## Crystals that contain caesium and their elastic constant C11, bulk modulus and Debye temperature

The table lists 7 crystals that contain caesium. For each, it gives the elastic constant C11, bulk modulus and Debye temperature. All values were calculated with SevenNet-0+D3(BJ) in SevenNet.

```
crystal	structure	C11 (GPa)	bulk modulus (GPa)	elastic Debye temperature (K)
CsSrI3	cubic perovskite	32.96	14.0	100
CsRbS	P4/nmm	19.57	15.6	122
CsSnI3	cubic perovskite	36.87	15.7	119
CsPbI3	cubic perovskite	39.50	17.1	97
Cs2CdS2O6	R-3m	72.78	30.9	172
Cs2CdTe2O6	R-3m	75.43	42.1	212
CsCdCO3F	P-6m2	84.09	57.8	246
```

The top value of the elastic constant C11 belongs to CsCdCO3F: 84.09 GPa. The bottom value belongs to CsRbS: 19.57 GPa. The elastic constant C11 tends to follow the bulk modulus. Crystals whose bulk modulus is higher mostly have an elastic constant C11 that is higher. CsRbS and CsSrI3 break this trend. CsRbS has the higher bulk modulus of the two, 15.6 GPa against 14.0 GPa. Yet its elastic constant C11 is lower: 19.57 GPa against 32.96 GPa. Group the crystals by whether they contain cadmium. The 3 that do average 77.43 GPa in elastic constant C11. The others average 32.23 GPa.